**Table of transverse speeds of sound for crystals that contain hydrogen**

Below are transverse speeds of sound for 8 crystals that contain hydrogen. They come from calculations with PBE+D3(BJ), carried out in VASP 6.6.1. Unlike the other columns, the mean atomic mass is taken from the formula rather than calculated.

| crystal | structure | mean atomic mass (u) | transverse speed of sound (km/s) |
|---|---|---|---|
| SrH2 | fluorite | 29.88 | 2.9 |
| CaMgHN | I4_1md | 19.85 | 4.8 |
| LaH2 | fluorite | 46.98 | 2.5 |
| LuH2 | fluorite | 59.00 | 2.6 |
| SrCaH4 | P4/nmm | 21.96 | 3.4 |
| CaH2 | fluorite | 14.03 | 4.3 |
| CsH | CsCl type | 66.96 | 1.6 |
| SrCaH4 | P4/mmm | 21.96 | 3.4 |

In most pairs of crystals, the one with the higher transverse speed of sound has the lower mean atomic mass. CaMgHN and CaH2 go against this tendency. CaMgHN has the higher transverse speed of sound (4.8 km/s against 4.3 km/s), yet its mean atomic mass is higher (19.85 u against 14.03 u). The transverse speed of sound is highest for CaMgHN, with 4.8 km/s, and lowest for CsH, with 1.6 km/s. Among the 4 crystals that contain calcium, the mean transverse speed of sound is 4.0 km/s, compared with 2.4 km/s for the remaining ones.